Mean nearest-neighbour distance and density of states near the Fermi level of crystals that contain zirconium

I calculated the mean nearest-neighbour distance and density of states near the Fermi level of 8 crystals that contain zirconium with PBEsol in VASP 6.6.1, and the table below lists the results.

| crystal | structure | mean nearest-neighbour distance (Å) | DOS within 0.2 eV of the Fermi level (states/eV per atom) |
|---|---|---|---|
| ZrHfWC3 | P3m1 | 2.24 | 0.25 |
| Zr2Hf2CN3 | R-3m | 2.27 | 0.29 |
| ZrHfNbN3 | I4mm | 2.20 | 0.38 |
| Zr2Nb3N5 | I4/mmm | 2.19 | 0.41 |
| Zr3HfSi4 | Pmmm | 2.73 | 0.45 |
| ScZrC2 | R-3m | 2.32 | 0.47 |
| ZrPdP2 | P4/nmm | 2.58 | 0.51 |
| ZrHfNb4 | F-43m | 2.89 | 1.74 |

I get the lowest density of states near the Fermi level for ZrHfWC3 (0.25 states/eV per atom) and the highest density of states near the Fermi level for ZrHfNb4 (1.74 states/eV per atom). Where the density of states near the Fermi level is higher, the mean nearest-neighbour distance is usually larger too. The rule is not strict.

Compare Zr2Nb3N5 and ZrHfWC3. The density of states near the Fermi level of Zr2Nb3N5 is higher (0.41 states/eV per atom against 0.25 states/eV per atom), and still its mean nearest-neighbour distance is smaller (2.19 Å against 2.24 Å). The 3 crystals that contain niobium have a mean density of states near the Fermi level of 0.84 states/eV per atom, the others one of 0.39 states/eV per atom.